## Crystals that contain tellurium and their volume per atom, density and formation energy

Below are 11 crystals that contain tellurium. The columns give their volume per atom, density and formation energy. These values come from PBEsol calculations in VASP. The mean atomic mass is a property of the formula. The calculations do not produce it.

```
crystal             volume per atom (Å³)  density (g/cm³)  formation energy (eV/atom)  mean atomic mass (u)
CuSbTe2O8 (Pm)                     16.24             4.84                       −0.83                 47.37
VNiTe4 (P2_1/m)                    23.78             7.22                       −0.27                103.34
Cd5Te2Se3 (R-3m)                   24.25             7.22                       −0.37                105.42
Mg2Ge2Te3Se2S (Cm)                 25.30             5.03                       −0.39                 76.67
GaIn2Te3 (C2/m)                    27.69             6.82                       −0.26                113.69
ZnCd5TeSe5 (Cm)                    28.08             5.67                       −0.53                 95.82
In2GeTe4 (R-3m)                    28.14             6.85                       −0.07                116.10
ZnCd7Te4S4 (R3m)                   28.54             5.42                       −0.44                 93.18
Cd4Te2SeS (P3m1)                   30.21             5.60                       −0.45                101.98
Cd5HgTe3Se3 (Cm)                   31.29             6.11                       −0.40                115.20
Cd4HgTe4S (Imm2)                   32.25             6.14                       −0.34                119.27
```

In2GeTe4 has the highest formation energy in the table, at −0.07 eV/atom. CuSbTe2O8 has the lowest, at −0.83 eV/atom. Crystals with a higher density mostly have a higher formation energy as well. This is a tendency, not a strict rule. An exception: ZnCd5TeSe5 has a density of 5.67 g/cm³, above the 5.03 g/cm³ of Mg2Ge2Te3Se2S. Its formation energy, −0.53 eV/atom, is lower than the −0.39 eV/atom of Mg2Ge2Te3Se2S.